# Calculated minimum optical phonon frequency, longitudinal speed of sound, maximum zone-centre phonon frequency without LO shift and elastic constant C12 of crystals of three elements

Listed are 18 crystals of three elements together with their minimum optical phonon frequency, longitudinal speed of sound, maximum zone-centre phonon frequency without LO shift and elastic constant C12. The values were calculated in UPET with PET-OMAD-S.

\begin{tabular}{lrrrrr}
\hline
crystal & structure & min. optical phonon at Γ (cm⁻¹) & longitudinal speed of sound (km/s) & max. phonon at Γ, no LO shift (cm⁻¹) & C12 (GPa) \\
\hline
TaW2N3 & R32 & 158.6 & 5.935 & 525 & 205.5 \\
AlMoN2 & R-3m & 255.6 & 9.362 & 776 & 173.9 \\
TiPtGe & half-Heusler & 198.9 & 4.799 & 245 & 130.0 \\
Si7GeC8 & P3m1 & 92.7 & 10.997 & 892 & 108.7 \\
TaNbSi2 & R-3m & 92.2 & 5.270 & 382 & 105.3 \\
Sc3GaN4 & I4/mmm & 110.1 & 8.877 & 576 & 94.8 \\
BaPdAs & P-6m2 & 71.8 & 3.518 & 207 & 76.0 \\
Mg4TiN4 & P-43m & 196.8 & 8.771 & 622 & 69.9 \\
BaRu2As2 & I4/mmm & 82.1 & 4.064 & 277 & 62.5 \\
Be5CdSe6 & P3m1 & 35.1 & 5.055 & 561 & 42.5 \\
Ga2BP3 & I-4m2 & 95.5 & 6.786 & 644 & 40.8 \\
Si4Ge5Sn & I-4m2 & 45.5 & 5.196 & 390 & 30.8 \\
Mg4ZnSb & R-3m & 79.4 & 4.682 & 253 & 27.9 \\
Ba2NCl & R-3m & 63.8 & 3.574 & 307 & 23.1 \\
BaICl & P4/nmm & 48.0 & 2.955 & 183 & 18.5 \\
Ga2InSb3 & I-4m2 & 41.4 & 3.662 & 206 & 18.2 \\
Rb2MoO4 & spinel & 36.0 & 3.836 & 875 & 16.8 \\
Tl3SbSe3 & R3m & 28.3 & 2.090 & 190 & 13.5 \\
\hline
\end{tabular}

The minimum optical phonon frequency and the elastic constant C12 tend to increase together: where the minimum optical phonon frequency is higher, the elastic constant C12 is mostly higher too. The tendency does not hold for Mg4TiN4 and Si7GeC8. With a minimum optical phonon frequency of 196.8 cm⁻¹, Mg4TiN4 exceeds Si7GeC8 (92.7 cm⁻¹) in this respect, but its elastic constant C12 of 69.9 GPa is lower than that of Si7GeC8, which is 108.7 GPa. Another case of this kind concerns Ga2BP3 and BaPdAs. The minimum optical phonon frequency of Ga2BP3 is higher, at 95.5 cm⁻¹ as opposed to 71.8 cm⁻¹, while its elastic constant C12 is lower, with 40.8 GPa for Ga2BP3 and 76.0 GPa for BaPdAs. For the subset of 5 crystals that contain nitrogen, the average elastic constant C12 amounts to 113.4 GPa, whereas the other crystals give an average of 53.2 GPa.